This covers 11 crystals of space group P4/mmm that contain carbon. The lattice parameter a and maximum atomic spin moment in the table were all obtained from PBEsol calculations in Quantum ESPRESSO.

| crystal | a (Å) | max. spin moment of an atom (μB) |
|---|---|---|
| Mn6AlCuC2 | 3.766 | 2.3 |
| SrMnCO2 | 3.911 | 1.7 |
| Mn6In2CN | 3.839 | 1.2 |
| Mn6AlAuC2 | 3.799 | 2.6 |
| SrFeCO2 | 3.974 | 1.9 |
| TaVCN | 3.051 | 0.3 |
| TiCrCN | 2.978 | 1.7 |
| Mn4Co4CN | 3.687 | 1.9 |
| HfCrC2 | 3.127 | 1.5 |
| SrCoCO2 | 4.016 | 0.7 |
| TaCrC2 | 3.052 | 1.8 |

Mn6AlAuC2 has the largest maximum atomic spin moment in the table (2.6 μB), and TaVCN has the smallest maximum atomic spin moment (0.3 μB). As far as this table goes, the lattice parameter a doesn't follow the maximum atomic spin moment in any consistent way. Taking the 5 crystals that contain manganese as one group, their mean maximum atomic spin moment is 1.9 μB, while the other crystals average 1.3 μB.